### Change in volume per atom and distance to the site's neighbours across a set of point defects in crystals that contain gold

These 12 point defects in crystals that contain gold are listed with their change in volume per atom and distance to the site's neighbours, which we calculated with EAM in LAMMPS 22 Jul 2025.

```
crystal,crystal structure,defect,change in volume (%),mean distance to neighbours (Å)
CuAu3,Cmmm,25% Pt,0.999,2.819
AuPt3,Cu3Au type,"Fe-doped, cell of 32 atoms",-1.306,2.734
Au3Pt4,R-3m,6.25% Pd,-0.261,2.800
FeAuPd6,P4/mmm,"Pt-doped, cell of 32 atoms",-0.542,2.751
AgAu2Pd,P2/m,12.5% Mg,1.321,2.899
Au,Cmcm,"3.12% Ag, +0.8% biaxial strain in the (11-20) plane",-0.039,2.929
CuAu,P4/mmm,"Ni-doped, cell of 32 atoms",-0.211,2.722
AuPt7,Fm-3m,"Pb-doped, cell of 32 atoms",2.950,2.953
Ag5Au,P-3m1,"Pd-doped, cell of 24 atoms",-0.662,2.866
Au2Pb,cubic Laves,"Ag-doped, cell of 24 atoms",0.073,2.880
CuAu4,R-3m,"Pt-doped, cell of 35 atoms",-0.373,2.844
Ag6Au7,R-3m,"Pb-doped, cell of 52 atoms",1.029,3.212
```

Looking at change in volume per atom, the range runs from -1.306 % for Fe-doped AuPt3 up to 2.950 % for Pb-doped AuPt7. On the whole, the crystals with a larger distance to the site's neighbours are also the ones with a larger change in volume per atom. Pd-doped Ag5Au breaks this: its distance to the site's neighbours is larger than that of Ni-doped CuAu, 2.866 Å against 2.722 Å, yet its change in volume per atom is smaller, -0.662 % against -0.211 %.